A computational survey of net spin moment per atom, density of states near the Fermi level and work function in films with (11-20) faces

For 7 films with (11-20) faces, the table lists the net spin moment per atom, density of states near the Fermi level and work function as computed with RPBE. I ran all calculations in GPAW. All structures were relaxed with PBEsol prior to the calculations reported here.

\begin{tabular}{lrrrrr}
\hline
crystal & crystal structure & film & net moment per atom (μB) & DOS within 0.2 eV of the Fermi level (states/eV per atom) & work function (eV) \\
\hline
Ta3V2N5(11-20) & – & 7 Å, V at the surface & 0.335 & 0.295 & 3.9 \\
CoAg(11-20) & – & 8 Å, Ag at the surface & 0.841 & 1.000 & 4.0 \\
CoW(11-20) & WC type & 8.1 Å & 0.340 & 1.107 & 4.0 \\
Co3CuAg2(11-20) & – & 8 Å, Cu at the surface & 0.846 & 0.952 & 4.1 \\
AlCo3Ag2(11-20) & – & 8 Å, Al at the surface & 0.815 & 0.719 & 4.2 \\
CrFeTe2(11-20) & P-3m1 & 6.0 Å & 1.258 & 0.881 & 4.2 \\
Co3Ag2Pd(11-20) & – & 8 Å, Pd at the surface & 0.933 & 1.057 & 4.4 \\
\hline
\end{tabular}

I observe a tendency for the net spin moment per atom to increase along with the work function, with some exceptions. Compare AlCo3Ag2(11-20) and Co3CuAg2(11-20). The work function of AlCo3Ag2(11-20) is larger (4.2 eV against 4.1 eV), but its net spin moment per atom is smaller (0.815 μB against 0.846 μB), contrary to the tendency. Of all entries, CrFeTe2(11-20) has the largest net spin moment per atom (1.258 μB) and Ta3V2N5(11-20) the smallest (0.335 μB).